We take 7 point defects in crystals that contain carbon and compare their change in volume per atom, distance to the site's neighbours and maximum gap near the Fermi level, calculated with PBEsol using GPAW 26.7.0.

```
crystal  crystal structure                                             defect  change in volume (%)  mean distance to neighbours (Å)  max. gap near the Fermi level (eV)
Al2CS                  R3m                          P-doped, cell of 28 atoms                  3.11                           2.3369                               0.865
SiC                 P6_3mc                                            6.25% B                 −2.06                           1.7556                               1.963
VInC2                   Cm  25% Hf, +1.5% biaxial strain in the (11-20) plane                 −0.83                           2.1596                               0.714
NaCNO                  R3m                          P-doped, cell of 32 atoms                  6.08                           1.5909                               3.277
SiGe5C6               P31m                                           6.67% Al                  0.14                           2.0064                               0.305
Si5SnC6               P3m1                                            4.17% N                 −0.44                           1.9469                               0.668
C                  diamond                          F-doped, cell of 32 atoms                  3.74                           1.8643                               1.321
```

The distance to the site's neighbours spans from P-doped NaCNO, at 1.5909 Å, to P-doped Al2CS, at 2.3369 Å. On the whole, the crystals with a larger distance to the site's neighbours are the ones with a smaller maximum gap near the Fermi level. P-doped Al2CS breaks this: its distance to the site's neighbours is larger than that of SiGe5C6 with 6.67% Al, 2.3369 Å against 2.0064 Å, yet its maximum gap near the Fermi level is larger, 0.865 eV against 0.305 eV.